For 10 crystals of space group Pm that contain nitrogen, the effective electron mass and band gap were calculated with r2SCAN using the unnamed code, and the results are given in the following table. Before these calculations, the structures had been relaxed using PBEsol. Unlike the other columns, the mean atomic mass was taken from the formula rather than calculated.

```
crystal        electron mass (mₑ)  band gap (eV)  mean atomic mass (u)
ZrSi3Ge2N8                    0.6          2.944                  30.9
Si2Ge3SnN8                    0.3          2.690                  36.1
HfSi3Ge2N8                    0.4          3.150                  37.1
SiGeSn4N8                     0.2          1.257                  49.1
GeSn2N4                       0.2          0.891                  52.3
Y4AlGaIn4N10                  0.2          1.930                  52.6
ZrSn2N4                       0.3          1.126                  55.0
GeSn5N8                       0.1          0.669                  55.6
HfSn2N4                       0.2          1.095                  67.4
Lu4AlGaIn4N10                 0.2          1.854                  69.8
```

The band gap ranged from 0.669 eV for GeSn5N8 to 3.150 eV for HfSi3Ge2N8. On the whole, where the band gap was larger, the effective electron mass was larger too. This tendency did not hold for Y4AlGaIn4N10 and ZrSn2N4. Although Y4AlGaIn4N10 had the larger band gap (1.930 eV against 1.126 eV), its effective electron mass of 0.2 mₑ was smaller than the 0.3 mₑ of ZrSn2N4. Splitting the table gave a mean band gap of 2.510 eV for the 4 crystals that contain silicon and of 1.261 eV for the others.